# Computed longitudinal speed of sound, Poisson's ratio, volume per atom and Young's modulus of selected crystals that contain barium

The calculations used rigid-ion Morse as implemented in LAMMPS 22 Jul 2025. They were carried out for 10 crystals that contain barium. The table gives the resulting longitudinal speed of sound, Poisson's ratio, volume per atom and Young's modulus.

| crystal | structure | longitudinal speed of sound (km/s) | Poisson's ratio | volume per atom (Å³) | Young's modulus (GPa) |
|---|---|---|---|---|---|
| BaSrO2 | P-3m1 | 4.31 | 0.290 | 18.94 | 79.8 |
| BaSr2O3 | P-3m1 | 4.63 | 0.274 | 18.19 | 93.4 |
| Ba2SnO4 | I4/mmm | 5.00 | 0.292 | 16.36 | 125.8 |
| Ba3Sn2O7 | I4/mmm | 5.35 | 0.286 | 15.41 | 150.6 |
| Ba3Zr2O7 | I4/mmm | 6.02 | 0.282 | 16.11 | 171.1 |
| BaCaSn2O6 | P4/mmm | 6.62 | 0.259 | 13.48 | 225.5 |
| BaSrZrTiO6 | P4_2/mmc | 7.14 | 0.278 | 13.42 | 227.8 |
| BaSr2Ti2SnO9 | P3m1 | 6.98 | 0.263 | 12.75 | 230.5 |
| BaCaZr2O6 | Pmm2 | 7.51 | 0.268 | 14.47 | 237.0 |
| Ba2SrZr3O9 | P4/mmm | 7.34 | 0.262 | 14.64 | 258.5 |

- In most pairs of crystals, the one with the higher Young's modulus has the smaller volume per atom.
- An exception appears with Ba2SrZr3O9 and BaSrZrTiO6. With 258.5 GPa, Ba2SrZr3O9 has the higher Young's modulus, while BaSrZrTiO6 has 227.8 GPa. The volume per atom of Ba2SrZr3O9, 14.64 Å³, is larger than the 13.42 Å³ of BaSrZrTiO6.
- Sorted by volume per atom, the table starts with BaSr2Ti2SnO9 at 12.75 Å³. It ends with BaSrO2 at 18.94 Å³.